We calculated the density and volume per atom of 9 crystals that contain tungsten with LDA, using the unnamed plane-wave code, and collected the results in this table.

```
crystal      structure  density (g/cm³)  volume per atom (Å³)
TaNbW2Se4S4      P-6m2              8.0                18.855
WSeS            P6_3mc              8.9                18.263
NbW3Se2S6         P3m1              7.7                17.919
TaReW2S8         P-6m2              7.9                17.310
NbWMo2S8         P-6m2              5.8                17.281
CoPt2W2Si4        P3m1             11.2                15.315
WO3             P6/mmm              6.5                14.710
WMoO6           P42_12              6.0                12.913
NbWCN             Pmm2             12.2                10.327
```

For this set, the volume per atom and the density look largely unrelated. For reference, density equals mean atomic mass over volume per atom. Taking the mass in u and the volume in Å³, a factor of 1.6605 converts the result to g/cm³. The largest volume per atom in the table belongs to TaNbW2Se4S4, at 18.855 Å³, and the smallest volume per atom belongs to NbWCN, at 10.327 Å³. For the 5 crystals that contain sulfur, the mean volume per atom comes to 17.926 Å³. The remaining crystals average 13.316 Å³.